## Calculated elastic constant C44, Young's modulus and elastic constant C33 for crystals that contain selenium

Here we compare elastic constant C44, Young's modulus and elastic constant C33 for 13 crystals that contain selenium. The values come from calculations with PET-MAD-S 1.6, run in UPET.

| crystal | structure | C44 (GPa) | Young's modulus (GPa) | C33 (GPa) |
|---|---|---|---|---|
| La2Se2S | P-6m2 | 8 | 28.0 | 106.14 |
| Mg3Zn3SeS5 | P3m1 | 21 | 67.0 | 114.87 |
| Cd4Hg3Te6Se | R3m | 10 | 31.1 | 64.85 |
| K2Ag2TeSe | P4mm | 12 | 35.7 | 43.90 |
| MgCu5Se3S3 | P3m1 | 14 | 50.3 | 117.75 |
| LiAlCd2Se4 | I-42m | 27 | 47.8 | 56.08 |
| Cu2AgSbSe4 | I-42m | 21 | 42.6 | 70.79 |
| ZnGeSe2 | R-3m | 32 | 86.2 | 115.32 |
| Ba2CaWSe6 | I4/m | 4 | 35.1 | 91.42 |
| Ge2TeSe | P4/mmm | 23 | 91.5 | 149.23 |
| Al2GaInSe6 | R3 | 22 | 77.8 | 124.83 |
| Cu6TeSeS4 | P3m1 | 16 | 50.2 | 122.75 |
| Li2AlInSe4 | I-4 | 26 | 45.4 | 53.04 |

Crystals with a higher elastic constant C44 mostly have a higher Young's modulus as well. The trend is not strict. Take Li2AlInSe4 and Mg3Zn3SeS5. Li2AlInSe4 has the higher elastic constant C44, 26 GPa against 21 GPa. But its Young's modulus is lower, 45.4 GPa against 67.0 GPa. Of all the crystals here, Ge2TeSe has the highest Young's modulus. Its value is 91.5 GPa. The lowest Young's modulus is that of La2Se2S, 28.0 GPa.